For 10 films with (111) faces, the surface energy and mean nearest-neighbour distance were computed with SevenNet-0 using SevenNet 0.13.0, and the results are collected in the following table.

<table>
<tr><th>crystal</th><th>crystal structure</th><th>film</th><th>surface energy (J/m²)</th><th>mean nearest-neighbour distance (Å)</th></tr>
<tr><td>PbF2(111)</td><td>fluorite</td><td>3.5 Å</td><td>0.32</td><td>2.5818</td></tr>
<tr><td>LaPb3(111)</td><td>Cu3Au type</td><td>8.6 Å</td><td>0.40</td><td>3.2794</td></tr>
<tr><td>Ge(111)</td><td>Pm-3m</td><td>6.2 Å</td><td>0.53</td><td>2.6198</td></tr>
<tr><td>CoSi2(111)</td><td>fluorite</td><td>15.4 Å</td><td>0.86</td><td>2.3003</td></tr>
<tr><td>LaPd3(111)</td><td>Cu3Au type</td><td>7.2 Å</td><td>0.94</td><td>2.9019</td></tr>
<tr><td>Cu3Au(111)</td><td>Cu3Au type</td><td>4.3 Å</td><td>1.03</td><td>2.5853</td></tr>
<tr><td>Fe3Si(111)</td><td>Cu3Au type</td><td>8.3 Å</td><td>1.47</td><td>2.4712</td></tr>
<tr><td>Fe3Pt(111)</td><td>Cu3Au type</td><td>4.3 Å</td><td>1.53</td><td>2.5095</td></tr>
<tr><td>HfRh3(111)</td><td>Cu3Au type</td><td>4.5 Å</td><td>1.75</td><td>2.6559</td></tr>
<tr><td>Ir(111)</td><td>fcc</td><td>11.1 Å</td><td>2.07</td><td>2.6848</td></tr>
</table>

For the crystals listed here, the surface energy and the mean nearest-neighbour distance appear to be unrelated. The surface energies range from 0.32 J/m² for PbF2(111) to 2.07 J/m² for Ir(111).